Calculations with PBEsol in the unnamed plane-wave code yield the volume per atom, basal-plane lattice thermal conductivity at 300 K, maximum zone-centre phonon frequency without LO shift and band gap for 7 crystals of space group R3m. These values make up the table.

| crystal | volume per atom (Å³) | basal-plane lattice thermal conductivity at 300 K (W/(m K)) | max. phonon at Γ, no LO shift (cm⁻¹) | band gap (eV) |
|---|---|---|---|---|
| CuInS2 | 20.7 | 6.1 | 331.52 | 0.00 |
| Ga7As6P | 22.3 | 30.2 | 358.77 | 0.56 |
| In5Sb4As | 33.3 | 9.3 | 202.91 | 0.00 |
| Ga2O3 | 10.3 | 7.6 | 699.07 | 1.94 |
| Ga5Sb3P2 | 25.1 | 16.8 | 349.24 | 0.00 |
| Zn2CdHgTe4 | 31.1 | 2.3 | 184.44 | 0.22 |
| AlGaIn2P4 | 22.8 | 36.2 | 436.74 | 0.90 |

- The band gap broadly follows the maximum zone-centre phonon frequency without LO shift.
- One exception is CuInS2. Its maximum zone-centre phonon frequency without LO shift of 331.52 cm⁻¹ exceeds the 184.44 cm⁻¹ of Zn2CdHgTe4, but its band gap (0.00 eV) is smaller than that of Zn2CdHgTe4 (0.22 eV).
- The 4 crystals that contain gallium have a mean band gap of 0.85 eV. The others average 0.07 eV.

The band gaps from PBEsol tend to be smaller than those found by measurement.